Crystals that contain copper: Fermi velocity and density of states near the Fermi level

Calculated Fermi velocity and density of states near the Fermi level are given for 8 crystals that contain copper, using revPBE as implemented in SIESTA 5.4.2. Before the present calculations, each structure was relaxed with PBEsol. Mean atomic mass is derived from composition, not from the calculations.

```json
[
  {"crystal": "CuAg2Ru", "structure": "P3m1", "mean Fermi velocity (×10⁵ m/s)": 4.1, "DOS within 0.2 eV of the Fermi level (states/eV per atom)": 0.80, "mean atomic mass (u)": 95.1},
  {"crystal": "CoNiCuMo", "structure": "I-4m2", "mean Fermi velocity (×10⁵ m/s)": 2.9, "DOS within 0.2 eV of the Fermi level (states/eV per atom)": 0.77, "mean atomic mass (u)": 69.3},
  {"crystal": "TiCuAg2", "structure": "P3m1", "mean Fermi velocity (×10⁵ m/s)": 4.5, "DOS within 0.2 eV of the Fermi level (states/eV per atom)": 0.56, "mean atomic mass (u)": 81.8},
  {"crystal": "AlCu", "structure": "R-3m", "mean Fermi velocity (×10⁵ m/s)": 9.7, "DOS within 0.2 eV of the Fermi level (states/eV per atom)": 0.30, "mean atomic mass (u)": 45.3},
  {"crystal": "CoCuPt2", "structure": "Pmmm", "mean Fermi velocity (×10⁵ m/s)": 3.5, "DOS within 0.2 eV of the Fermi level (states/eV per atom)": 0.87, "mean atomic mass (u)": 128.2},
  {"crystal": "AlCuAg2", "structure": "P3m1", "mean Fermi velocity (×10⁵ m/s)": 8.8, "DOS within 0.2 eV of the Fermi level (states/eV per atom)": 0.27, "mean atomic mass (u)": 76.6},
  {"crystal": "CoCuRhMo", "structure": "I-4m2", "mean Fermi velocity (×10⁵ m/s)": 3.0, "DOS within 0.2 eV of the Fermi level (states/eV per atom)": 0.83, "mean atomic mass (u)": 80.3},
  {"crystal": "In2CoCu", "structure": "P-6m2", "mean Fermi velocity (×10⁵ m/s)": 3.6, "DOS within 0.2 eV of the Fermi level (states/eV per atom)": 0.64, "mean atomic mass (u)": 88.0}
]
```

The highest Fermi velocity in the table belongs to AlCu (9.7 ×10⁵ m/s), the lowest to CoNiCuMo (2.9 ×10⁵ m/s). In general, Fermi velocity falls as density of states near the Fermi level rises in this set. Compared with CoNiCuMo, CoCuPt2 has a higher density of states near the Fermi level (0.87 states/eV per atom versus 0.77 states/eV per atom) and yet a higher Fermi velocity (3.5 ×10⁵ m/s versus 2.9 ×10⁵ m/s). The 4 crystals that contain cobalt have a mean Fermi velocity of 3.2 ×10⁵ m/s, the others 6.8 ×10⁵ m/s.